Computed maximum atomic spin moment and gap between filled and empty levels of point defects in crystals that contain tin

The following data cover 16 point defects in crystals that contain tin. For each, the table gives the maximum atomic spin moment and gap between filled and empty levels, calculated with mBJ in VASP. The crystal structures were relaxed beforehand with PBE, a different method from the one used for the values here.

| crystal | crystal structure | defect | max. spin moment of an atom (μB) | gap between filled and empty levels (eV) |
|---|---|---|---|---|
| GeSn3O8 | Pmm2 | Sn vacancy (site 6 of 6), cell of 23 atoms | 0.790 | 1.66 |
| GeSnO4 | Pmn2_1 | Ge vacancy, cell of 23 atoms | 0.763 | 0.46 |
| SiSn3O8 | Cmmm | N-doped, cell of 24 atoms | 0.657 | 2.51 |
| SnSiO4 | P2 | 8.33% N | 0.640 | 3.57 |
| Sn3N4 | Fd-3m | Sn vacancy (4-fold site), cell of 27 atoms | 0.623 | 0.29 |
| Mg2SiSnN4 | I-4 | Si vacancy, cell of 31 atoms | 0.596 | 2.18 |
| MgCdSn2O6 | R3 | Ag-doped, cell of 40 atoms | 0.498 | 0.00 |
| TiSnPb2O6 | I4mm | 8.33% F | 0.372 | 0.92 |
| Li2CdSnS4 | Pmn2_1 | Cl-doped, cell of 32 atoms | 0.310 | 0.97 |
| SiGeSnN4 | Pm | Ga-doped, cell of 28 atoms | 0.258 | 0.00 |
| Hf2SiSnO8 | I-4m2 | B-doped, cell of 48 atoms | 0.254 | 0.20 |
| Si2SnO6 | C2 | Al-doped, cell of 36 atoms | 0.229 | 0.13 |
| SrSnO3 | cubic perovskite | Bi-doped, cell of 40 atoms | 0.210 | 0.00 |
| CaSc2SnO6 | R3 | Zn-doped, cell of 40 atoms | 0.195 | 0.00 |
| GeSnSe4 | I-4 | In-doped, +1.5% biaxial strain in the (001) plane, cell of 30 atoms | 0.123 | 0.00 |
| LiSn2BiO6 | R3 | Zn-doped, cell of 40 atoms | 0.070 | 0.00 |

The gap between filled and empty levels and the maximum atomic spin moment tend to go together here. Where the gap between filled and empty levels is larger, the maximum atomic spin moment is mostly larger as well. The Si vacancy in Mg2SiSnN4 and the Ge vacancy in GeSnO4 show an exception. The gap between filled and empty levels is larger for the Si vacancy in Mg2SiSnN4 (2.18 eV, against 0.46 eV for the Ge vacancy in GeSnO4), yet the maximum atomic spin moment of the Si vacancy in Mg2SiSnN4 is smaller: 0.596 μB against 0.763 μB. The 6 crystals that contain silicon have a mean gap between filled and empty levels of 1.43 eV. For the others the mean is 0.43 eV.